**Computed net spin moment per atom and density of states near the Fermi level in crystals of two elements**

Here you find 17 crystals of two elements with their net spin moment per atom and density of states near the Fermi level, all calculated with r2SCAN using VASP. I took crystal structures that had already been relaxed with PBEsol.

| crystal | structure | net moment per atom (μB) | DOS within 0.2 eV of the Fermi level (states/eV per atom) |
|---|---|---|---|
| SmO | rock salt | 2.9 | 1.1 |
| NiAg | P4/mmm | 0.2 | 1.0 |
| FeNi3 | R-3m | 1.2 | 0.9 |
| FeNi3 | I4/mmm | 1.2 | 0.9 |
| Mn5Al2 | R-3m | 1.2 | 0.8 |
| NiCu | P4/nmm | 0.3 | 0.8 |
| ThNi5 | P6/mmm | 0.2 | 0.8 |
| Ti2Co | I4/mmm | 0.2 | 0.7 |
| Al2Co5 | R-3m | 1.1 | 0.7 |
| MnCo7 | P4/mmm | 1.9 | 0.7 |
| FePd | P4/mmm | 1.7 | 0.6 |
| Mn3Ga | I4/mmm | 0.5 | 0.5 |
| CoCu | NiAs type | 0.9 | 0.5 |
| CoAg | WC type | 0.9 | 0.5 |
| MnBi | NiAs type | 1.8 | 0.4 |
| V3Se4 | C2/m | 0.3 | 0.4 |
| Cr3Se4 | C2/m | 1.4 | 0.2 |

I find no clear connection between density of states near the Fermi level and net spin moment per atom among these crystals.